The table below lists the mean nearest-neighbour distance and formation energy of 8 crystals of space group Cm, all calculated with PBE in the unnamed plane-wave code.

| crystal | mean nearest-neighbour distance (Å) | formation energy (eV/atom) |
|---|---|---|
| Ge2BiSbTe5 | 2.853 | −0.089 |
| AlGa3Sb4 | 2.691 | −0.162 |
| GaIn2Sb2As | 2.632 | −0.168 |
| Ti3VSi8 | 2.490 | −0.492 |
| Ba4Cu2S3O3 | 2.342 | −1.638 |
| YSc2In3N6 | 2.299 | −0.705 |
| Zr4HfC2N3 | 2.296 | −1.456 |
| ZnCdSn2O4 | 2.059 | −1.136 |

The formation energy and the mean nearest-neighbour distance mostly go up together in this table: a higher formation energy usually comes with a larger mean nearest-neighbour distance. Not all crystals follow this pattern. The formation energy is higher for ZnCdSn2O4 (−1.136 eV/atom) than for Ba4Cu2S3O3 (−1.638 eV/atom), whereas the mean nearest-neighbour distance of ZnCdSn2O4 (2.059 Å) is smaller than that of Ba4Cu2S3O3 (2.342 Å). No crystal here goes above the mean nearest-neighbour distance of Ge2BiSbTe5, which is 2.853 Å, or below that of ZnCdSn2O4, which is 2.059 Å.